Computed elastic constant C33, bulk modulus and volume per atom for a set of crystals of space group P4/mmm

Calculated values of the elastic constant C33, bulk modulus and volume per atom are presented for 16 crystals of space group P4/mmm. The calculations were carried out with MACE at the MACE-MPA-0 level.

```
crystal    C33 (GPa)  bulk modulus (GPa)  volume per atom (Å³)
FePtIr6       531.13               343.2                14.335
Ta2FeRu       279.17               228.6                15.084
Fe5Co3Pt2     255.96               200.6                12.650
Ce2AlRuO6     339.71               197.0                11.569
MnFeMo2       242.17               192.9                13.379
CrAlNi6       249.94               184.1                11.179
LaV2AgO6      248.10               183.4                11.897
HfRuPb2O6     287.31               173.6                13.685
Ni4Cu5Pt      174.44               162.9                11.923
PrTiSO2       204.96               143.1                15.106
Co2AuSn       132.07               131.4                14.717
TiCu          146.37               114.5                14.430
Y2Sc2O        111.11                74.7                21.894
Li2ZnSeO      138.67                69.8                13.194
SnPb3Te3S      97.72                39.2                33.097
K6BiAs         14.85                13.2                37.039
```

The bulk modulus is highest for FePtIr6, at 343.2 GPa, and lowest for K6BiAs, at 13.2 GPa. In broad terms, the bulk modulus tends to be higher where the elastic constant C33 is higher. One exception is HfRuPb2O6 relative to MnFeMo2. The elastic constant C33 is 287.31 GPa for HfRuPb2O6 and 242.17 GPa for MnFeMo2, but the bulk modulus of HfRuPb2O6, 173.6 GPa, is lower than the 192.9 GPa of MnFeMo2.